## Crystals of four elements: calculated volume per atom, density of states near the Fermi level and formation energy

The table below collects the calculated volume per atom, density of states near the Fermi level and formation energy of 15 crystals of four elements, obtained with PBEsol in Quantum ESPRESSO. Only the mean atomic mass was not calculated, since it follows directly from the formula.

```
crystal      structure  volume per atom (Å³)  DOS within 0.2 eV of the Fermi level (states/eV per atom)  mean atomic mass (u)  formation energy (eV/atom)
Ti2VCN2           Imm2                 9.167                                                        0.4                 31.12                      -1.440
SrFeCO2         P4/mmm                11.377                                                        0.3                 37.49                      -0.872
Sr2MnFeO6        Fm-3m                10.954                                                        0.3                 38.20                      -2.225
ZrTi2MoN4          R3m                10.039                                                        0.5                 42.37                      -1.533
HfTi2V2N5         Immm                 9.452                                                        0.6                 44.61                      -1.628
Sc3Al3Ga2Ir      P-62m                17.242                                                        0.4                 60.83                      -0.813
Sr2Y2P2C         P-6m2                26.211                                                        0.2                 61.00                      -0.537
RbGaSeO           Pmm2                23.321                                                        0.2                 62.54                      -1.114
InBSbN            P3m1                17.041                                                        0.1                 65.35                       0.108
LaCrAsO         P4/nmm                17.877                                                        0.4                 70.46                      -1.793
WMoAsP3             Cm                14.973                                                        0.2                 74.61                      -0.468
La2MnCoSi2       P-4m2                19.305                                                        0.9                 74.64                      -0.613
Ti2Ta2Si3Ge       Pmm2                15.262                                                        0.5                 76.81                      -0.430
HgSnTeSe        P4/mmm                26.671                                                        0.4                131.47                      -0.234
AuHgPbP2            Cm                21.853                                                        0.3                133.34                      -0.034
```

The volume per atom ranges from 9.167 Å³ for Ti2VCN2 to 26.671 Å³ for HgSnTeSe. Crystals with a higher mean atomic mass mostly have a larger volume per atom as well. An exception appears with Ti2Ta2Si3Ge and Sr2Y2P2C. Although Ti2Ta2Si3Ge has the higher mean atomic mass (76.81 u against 61.00 u), its volume per atom of 15.262 Å³ is smaller than the 26.211 Å³ of Sr2Y2P2C. In the comparison of HfTi2V2N5 with SrFeCO2, the tendency is also broken. Here HfTi2V2N5 shows the higher mean atomic mass, 44.61 u as opposed to 37.49 u, but a volume per atom of 9.452 Å³ that is smaller than the 11.377 Å³ of SrFeCO2. On average, the volume per atom is 10.980 Å³ for the 4 crystals that contain titanium, against 18.802 Å³ for the rest. Sc3Al3Ga2Ir and Sr2Y2P2C have nearly the same mean atomic mass (60.83 u and 61.00 u) but clearly different volumes per atom (17.242 Å³ and 26.211 Å³).